Crystals of space group P4/mmm that contain rhodium: Fermi velocity and density of states near the Fermi level

The 10 crystals of space group P4/mmm that contain rhodium in the table below were treated with r2SCAN in VASP, and their calculated Fermi velocity and density of states near the Fermi level are listed. Prior to these calculations, all structures were relaxed with PBEsol.

```
crystal  mean Fermi velocity (×10⁵ m/s)  DOS within 0.2 eV of the Fermi level (states/eV per atom)
NbCo2Rh                             3.5                                                        0.7
Ti2RhRu                             4.1                                                        0.7
Ti2NiRh                             2.8                                                        1.0
Hf2VRh                              3.4                                                        1.0
TaCu2Rh                             3.2                                                        0.9
Al3Rh                               7.5                                                        0.4
TaRhRu2                             4.9                                                        0.9
TaCo2Rh                             3.6                                                        0.6
NbAg2Rh                             3.9                                                        0.9
Ga2RhRu                             7.3                                                        0.3
```

The Fermi velocity broadly decreases as the density of states near the Fermi level increases across the table. This tendency is not without exceptions. TaRhRu2 has a higher density of states near the Fermi level than TaCo2Rh (0.9 states/eV per atom against 0.6 states/eV per atom), yet its Fermi velocity is higher (4.9 ×10⁵ m/s against 3.6 ×10⁵ m/s).